Table of crystals that contain aluminium with density, mean nearest-neighbour distance and band gap

We calculate density, mean nearest-neighbour distance and band gap for 6 crystals that contain aluminium with PBE+D4+U, running VASP, and list the results below.

```
crystal             density (g/cm³)  mean nearest-neighbour distance (Å)  band gap (eV)
ZnAlInO4 (R3m)                  5.8                               1.9424          2.244
MgAlInO4 (R3m)                  4.8                               1.9468          2.606
AlInCdO4 (R3m)                  6.1                               2.0035          1.004
Cs2AlCuCl6 (Fm-3m)              3.8                               2.6275          1.928
Cs2AlCuBr6 (Fm-3m)              4.8                               2.8008          1.000
Cs2AlCuI6 (Fm-3m)               5.1                               3.0462          0.000
```

- Cs2AlCuI6 has the largest mean nearest-neighbour distance in the table, at 3.0462 Å, and ZnAlInO4 the smallest, at 1.9424 Å.
- We see a general tendency for a larger band gap to go with a smaller mean nearest-neighbour distance.
- Compare MgAlInO4 with ZnAlInO4: the band gap of MgAlInO4 is larger (2.606 eV against 2.244 eV), and still its mean nearest-neighbour distance is larger, at 1.9468 Å against 1.9424 Å.
- The band gap hardly separates AlInCdO4 (1.004 eV) from Cs2AlCuBr6 (1.000 eV). The mean nearest-neighbour distance does, with 2.0035 Å against 2.8008 Å.